# Crystals of three elements: band gap and effective electron mass

We calculated the band gap and effective electron mass of 6 crystals of three elements. The method was PBEsol+D3(BJ). The program was SIESTA. The results are collected in the table below. The structures used here were not relaxed with the same method. They were relaxed beforehand with HSE06. The mean atomic mass was not computed by the program. It is simply worked out from the formula.

| crystal | band gap (eV) | mean atomic mass (u) | electron mass (mₑ) |
|---|---|---|---|
| ZnSnO3 (R3c) | 1.362 | 46 | 0.19 |
| AlAgS2 (I-42d) | 2.072 | 50 | 0.22 |
| B4SbP3 (I-42m) | 0.914 | 32 | 0.30 |
| Si3Sn3N8 (Pm) | 1.752 | 39 | 0.32 |
| SnSiO4 (P4_122) | 2.599 | 35 | 0.59 |
| LaAlO3 (R-3c) | 3.906 | 43 | 0.77 |

Now compare the band gap with the effective electron mass. Crystals with a larger band gap mostly have a larger effective electron mass as well. This is a tendency, not a strict rule. Here is one exception. The band gap of ZnSnO3 is 1.362 eV, and that of B4SbP3 is 0.914 eV. So ZnSnO3 has the larger band gap. But the effective electron mass of ZnSnO3 is smaller: 0.19 mₑ, compared with 0.30 mₑ for B4SbP3.